# Formation energy and density of states near the Fermi level across a set of crystals of space group I4/mmm

The table below lists the formation energy and density of states near the Fermi level of 7 crystals of space group I4/mmm. All values were calculated with PBE in CP2K.

```
crystal	formation energy (eV/atom)	DOS within 0.2 eV of the Fermi level (states/eV per atom)
ZrHf2CN2	-1.64	0.240
NbW4	-0.04	0.347
NbNi3	-0.29	0.439
W2Mo	0.00	0.527
HfMo2Si2	-0.29	0.922
CsTi2P2	-0.81	0.617
AlNi2Cu2	-0.26	0.471
```

If we compare the formation energy with the density of states near the Fermi level, no clear pattern appears. Knowing one of them here does not tell us much about the other.